The table lists the Fermi velocity, density of states near the Fermi level and formation energy of 12 crystals of space group F-43m, calculated with LDA in VASP 6.6.1. The mean atomic mass is not a result of the calculations but follows from the formula.

```
crystal,mean atomic mass (u),mean Fermi velocity (×10⁵ m/s),DOS within 0.2 eV of the Fermi level (states/eV per atom),formation energy (eV/atom)
NbNiWMo,107.8,2.657,1.222,0.1249
InAuPdSb,135.0,5.239,0.756,0.0910
InCu2Ag,87.4,13.062,0.259,0.0665
NiCuAgSn,87.2,8.772,0.373,0.0377
CuAgAuSn,121.8,11.196,0.219,0.0372
Co2NiSn,73.8,1.740,1.578,0.0217
MnAgPtSn,119.1,6.259,0.361,-0.0084
TaAlNiAg,93.6,4.491,0.525,-0.0336
InAuPdSn,134.2,7.404,0.513,-0.0457
LiCdAuSn,108.8,10.438,0.240,-0.3109
TaMnAlRu,91.0,2.385,0.921,-0.4534
LiGaAgPt,94.9,10.155,0.315,-0.4547
```

The formation energy ranges from -0.4547 eV/atom for LiGaAgPt to 0.1249 eV/atom for NbNiWMo. Knowing the formation energy tells us little about the density of states near the Fermi level here.